Table of change in volume per atom and density of states near the Fermi level for point defects in crystals that contain lanthanum

Using the unnamed code with r2SCAN, I obtained change in volume per atom and density of states near the Fermi level for 6 point defects in crystals that contain lanthanum. These are listed in the table.

| crystal | crystal structure | defect | change in volume (%) | DOS within 0.4 eV of the Fermi level (states/eV per atom) |
|---|---|---|---|---|
| La2Al7Cu | P4mm | 25% Ba | 2.284 | 0.3 |
| La2BiO2 | I4/mmm | N-doped, cell of 25 atoms | 1.943 | 0.2 |
| LaIrGe3 | I4mm | Sb-doped, cell of 25 atoms | 1.932 | 0.3 |
| La | hcp | 2.78% Y, +0.8% biaxial strain in the (0001) plane | −0.232 | 1.7 |
| La5Sn3 | P6_3/mcm | 8.33% Ga | −0.586 | 0.9 |
| La2Mg17 | R-3m | Lu-doped, cell of 38 atoms | −1.141 | 0.4 |

As a rule, the density of states near the Fermi level is lower where the change in volume per atom is larger, though not in every case. La with 2.78% Y and Lu-doped La2Mg17 are an exception. La with 2.78% Y has the larger change in volume per atom (−0.232 % against −1.141 %). Yet its density of states near the Fermi level is higher, at 1.7 states/eV per atom against 0.4 states/eV per atom.